Work function, band gap and surface energy for a set of films with (010) faces that contain silver

Calculations with PBEsol in the unnamed plane-wave code have given us the work function, band gap and surface energy of 11 films with (010) faces that contain silver, which are set out in the table below.

| crystal | crystal structure | film | work function (eV) | band gap (eV) | surface energy (J/m²) |
|---|---|---|---|---|---|
| InAgSn(010) | Amm2 | 8.7 Å | 4.2 | 0.0 | 0.62 |
| NiCu2Ag(010) | P2_1/m | 5.3 Å | 4.4 | 0.0 | 1.66 |
| CuAg2Sn(010) | P2_1/m | 4.6 Å | 4.5 | 0.0 | 0.87 |
| Al5NiCu2Ag2(010) | Cm | 4.1 Å | 4.5 | 0.0 | 1.36 |
| AgMo(010) | P2_1/m | 8.2 Å | 4.6 | 0.0 | 2.03 |
| Ni3Ag2Sn2(010) | Cm | 8.0 Å | 4.6 | 0.0 | 1.22 |
| Al5Cu4Ag(010) | Cm | 6.1 Å | 4.7 | 0.0 | 1.36 |
| Ag2Te(010) | P2_1/c | 8.8 Å | 4.7 | 0.0 | 0.33 |
| AgSbSe(010) | Pnma | 10.7 Å | 4.8 | 0.0 | 0.37 |
| AgAu3(010) | C2/m | 5.7 Å | 4.8 | 0.0 | 1.23 |
| AgAu2Pt3(010) | Amm2 | 5.5 Å | 5.3 | 0.0 | 1.57 |

Among these crystals, AgMo(010) has the highest surface energy, at 2.03 J/m², while Ag2Te(010) has the lowest, at 0.33 J/m². As far as this table shows, the work function and the surface energy vary independently of each other.